## Computed c-axis thermal expansion coefficient at 300 K and bulk modulus of selected crystals that contain germanium

The table lists the c-axis thermal expansion coefficient at 300 K and bulk modulus of 9 crystals that contain germanium, calculated with PET-OMAD-S in UPET.

| crystal | c-axis thermal expansion coefficient at 300 K (×10⁻⁶/K) | bulk modulus (GPa) |
|---|---|---|
| Si3Ge (R3m) | 3.7 | 82.19 |
| Hf2Ge (I4/mcm) | 17.6 | 121.70 |
| MgGeN2 (R3m) | 3.9 | 136.89 |
| SrGe2 (CdI2 type) | -41.7 | 47.19 |
| Si3Ge (P-3m1) | -3.6 | 82.66 |
| Si3Ge (P-4m2) | 2.6 | 82.29 |
| GeTe (R3m) | -2.1 | 40.05 |
| MoSiGe (I4mm) | 9.4 | 185.83 |
| Si2Ge (P3m1) | 3.4 | 80.47 |

The c-axis thermal expansion coefficient at 300 K ranges from -41.7 ×10⁻⁶/K for SrGe2 to 17.6 ×10⁻⁶/K for Hf2Ge. Crystals with a larger c-axis thermal expansion coefficient at 300 K mostly have a higher bulk modulus as well. Compared with Si3Ge (P-3m1), Si2Ge has a larger c-axis thermal expansion coefficient at 300 K (3.4 ×10⁻⁶/K against -3.6 ×10⁻⁶/K) but a lower bulk modulus (80.47 GPa against 82.66 GPa), which runs against the trend.